### Effective hole mass, effective electron mass and volume per atom of crystals of four elements

The table lists effective hole mass, effective electron mass and volume per atom for 9 crystals of four elements, calculated with vdW-DF-cx in SIESTA 5.4.2.

| crystal | structure | hole mass (mₑ) | electron mass (mₑ) | volume per atom (Å³) |
|---|---|---|---|---|
| Mg3Zn2CdSe6 | P3m1 | 0.480 | 0.1 | 25.630 |
| Be3HgTe2S2 | R3m | 0.327 | 0.2 | 21.231 |
| GaBAsN | P-6m2 | 0.206 | 0.2 | 16.489 |
| La3Si2N3O4 | Immm | 0.967 | 0.5 | 11.838 |
| YScIn2N4 | R3m | 0.423 | 0.4 | 12.882 |
| LiLa4AuO8 | Cmmm | 1.176 | 0.6 | 13.852 |
| Zn5TeSeS3 | C222_1 | 0.397 | 0.1 | 22.282 |
| GaIn3Se3S | P3m1 | 0.118 | 0.1 | 27.498 |
| Mg5Zn3Se7S | R3m | 0.443 | 0.2 | 25.274 |

Where the effective electron mass is larger, the volume per atom is usually smaller. The trend fails for LiLa4AuO8 against La3Si2N3O4. Effective electron mass: 0.6 mₑ and 0.5 mₑ. Volume per atom: 13.852 Å³ and 11.838 Å³. So LiLa4AuO8 has the larger effective electron mass, yet its volume per atom is larger. 4 crystals here contain selenium. Their volume per atom averages 25.171 Å³, against 15.258 Å³ for the others.